Each row of the table is one of 9 films with (11-20) faces, and the columns give the band gap, ionisation energy and electron affinity. These values were obtained by calculation with RPBE in Quantum ESPRESSO. The structures used here were relaxed beforehand with PBEsol, another method.

\begin{tabular}{lrrrrr}
\hline
crystal & crystal structure & film & band gap (eV) & ionisation energy (eV) & electron affinity (eV) \\
\hline
Ge3Pb2Te5(11-20) & – & 10 Å, Pb at the surface & 0.22 & 3.778 & 3.6 \\
GeTe(11-20) & – & 10 Å, Ge at the surface & 0.53 & 4.596 & 4.1 \\
InAlSb2(11-20) & P3m1 & 11.2 Å & 0.89 & 4.678 & 3.8 \\
AlGaAsN(11-20) & P3m1 & 7.0 Å & 1.00 & 4.765 & 3.8 \\
AlSb(11-20) & wurtzite & 10.9 Å & 1.14 & 4.896 & 3.8 \\
AlGaPN(11-20) & P3m1 & 5.2 Å & 1.39 & 5.268 & 3.9 \\
MgZnO2(11-20) & R3m & 9.7 Å & 2.05 & 5.369 & 3.3 \\
Zn4CdS5(11-20) & R3m & 7.7 Å & 2.51 & 6.062 & 3.6 \\
Al2O3(11-20) & R-3 & 7.2 Å & 3.67 & 7.100 & 3.4 \\
\hline
\end{tabular}

Here the order by ionisation energy and the order by band gap agree for every single crystal in the table. The largest band gap belongs to Al2O3(11-20) (3.67 eV), the smallest to Ge3Pb2Te5(11-20) (0.22 eV).